Using r2SCAN as implemented in VASP, we computed the densities of states near the Fermi level of 16 crystals with the cubic perovskite structure that contain oxygen, and the table shows them side by side. The structures themselves come from an earlier relaxation with PBE. One column stands apart: the mean atomic mass follows from the composition, not from the calculations.

```
crystal  mean atomic mass (u)  DOS within 0.2 eV of the Fermi level (states/eV per atom)
BaBiO3                     79                                                      0.159
BaIrO3                     76                                                      0.659
BaTaO3                     73                                                      0.245
RuPbO3                     71                                                      0.273
BaMoO3                     56                                                      0.392
NdFeO3                     50                                                      1.439
LaCoO3                     49                                                      0.830
LaFeO3                     49                                                      0.306
LaMnO3                     48                                                      0.101
SrRuO3                     47                                                      0.239
LaTiO3                     47                                                      0.412
SrMoO3                     46                                                      0.372
SrNbO3                     46                                                      0.247
AlInO3                     38                                                      0.189
SrVO3                      37                                                      0.289
YTiO3                      37                                                      0.392
```

Across the table, densities of states near the Fermi level run from 0.101 states/eV per atom for LaMnO3 to 1.439 states/eV per atom for NdFeO3. Set against each other, the mean atomic masses and densities of states near the Fermi level of these crystals scatter without a clear pattern.